### Computed longitudinal speed of sound and lattice parameter a for a set of crystals of space group P-43m that contain iodine

This section reports the longitudinal speed of sound and lattice parameter a of 6 crystals of space group P-43m that contain iodine. The values were calculated with VASP, using PBEsol.

| crystal | longitudinal speed of sound (km/s) | a (Å) |
|---|---|---|
| Cu4IBr3 | 3.557 | 5.6815 |
| Cu4ICl3 | 3.859 | 5.4607 |
| CuAg3I4 | 2.861 | 6.3186 |
| Cu4I3Br | 3.442 | 5.8604 |
| Cu3AgI4 | 3.215 | 6.0685 |
| Cu4I3Cl | 3.525 | 5.7907 |

For all crystals listed, the sequence by longitudinal speed of sound is the sequence by lattice parameter a reversed, entry for entry. Of the crystals listed, CuAg3I4 has the largest lattice parameter a, 6.3186 Å, and Cu4ICl3 has the smallest lattice parameter a, 5.4607 Å.